# Density, formation energy and mean nearest-neighbour distance of crystals that contain gold

For 7 crystals that contain gold, the density, formation energy and mean nearest-neighbour distance were computed at the HSE06 level with VASP. The table gives the results. The mean atomic mass listed here is derived from the formula rather than calculated.

```
crystal             density (g/cm³)  formation energy (eV/atom)  mean nearest-neighbour distance (Å)  mean atomic mass (u)
AlAu2BSe4 (I-4)                7.24                     −0.2979                                 2.25                  93.5
GaAuS2 (R-3m)                  6.80                     −0.4668                                 2.33                  82.7
Au2HgSiSe4 (I-42m)             7.66                     −0.2032                                 2.43                 117.3
Mg2AuAs (Heusler)              7.17                     −0.4733                                 2.89                  80.1
Ca2AuAs (Heusler)              6.09                     −0.9991                                 3.15                  88.0
Sr2AuAs (Heusler)              6.66                     −1.0065                                 3.31                 111.8
Ba2AuAs (Heusler)              7.12                     −1.0461                                 3.46                 136.6
```

As the mean nearest-neighbour distance grows, the formation energy tends to fall, though not in every case. Au2HgSiSe4 and AlAu2BSe4 go against this tendency. Au2HgSiSe4 has the larger mean nearest-neighbour distance (2.43 Å against 2.25 Å), yet its formation energy, −0.2032 eV/atom, is higher than that of AlAu2BSe4, −0.2979 eV/atom. The mean nearest-neighbour distance is largest for Ba2AuAs at 3.46 Å and smallest for AlAu2BSe4 at 2.25 Å.